### Results for point defects in crystals that contain tellurium: defect formation energy, maximum shift of a host atom and maximum gap near the Fermi level

We ran PBEsol calculations in Quantum ESPRESSO 7.5 for 11 point defects in crystals that contain tellurium. The table gives the resulting defect formation energy, maximum shift of a host atom and maximum gap near the Fermi level for each of them.

```
crystal	crystal structure	defect	defect formation energy (eV)	max. shift of a host atom (Å)	max. gap near the Fermi level (eV)
KInTe2	I4/mcm	In vacancy, cell of 31 atoms	3.5	0.5	1.026
Zn2TeS	R3m	S vacancy, cell of 27 atoms	3.3	0.8	0.846
Rb2MnTe2	Ibam	H interstitial, cell of 31 atoms	0.5	0.3	0.828
CdTe	wurtzite	Cd vacancy, cell of 35 atoms	2.4	0.3	0.740
Cd5Te4Se	R3m	Te interstitial, cell of 31 atoms	1.4	1.4	0.568
Li2Cu2TeSe	P4mm	Te-on-Se antisite, cell of 24 atoms	0.5	0.2	0.517
Cd2TeSe	P3m1	Cd vacancy (next to 3 Se and 1 Te), cell of 35 atoms	2.6	0.4	0.479
Pb6Te2Se3S	Pm	Se-on-Pb antisite (site 2 of 6), cell of 24 atoms	1.9	0.3	0.451
SnPb4TeSe4	R3m	Sn interstitial, cell of 31 atoms	2.4	0.7	0.393
Zn3TeSeS	P3m1	S-on-Se antisite, cell of 24 atoms	-0.2	0.1	0.281
Pb4Te2SeS	Pmm2	S-on-Se antisite, cell of 32 atoms	0.0	0.1	0.215
```

In most cases, the crystal with the larger maximum shift of a host atom also has the higher defect formation energy. The Te interstitial in Cd5Te4Se and the Cd vacancy in Cd2TeSe go against this tendency. With a maximum shift of a host atom of 1.4 Å, the Te interstitial in Cd5Te4Se is above the Cd vacancy in Cd2TeSe (0.4 Å), while the defect formation energy of the Te interstitial in Cd5Te4Se, 1.4 eV, is lower than that of the Cd vacancy in Cd2TeSe, 2.6 eV. We treat neutral defects only, with energies for atoms exchanged with the pure elements.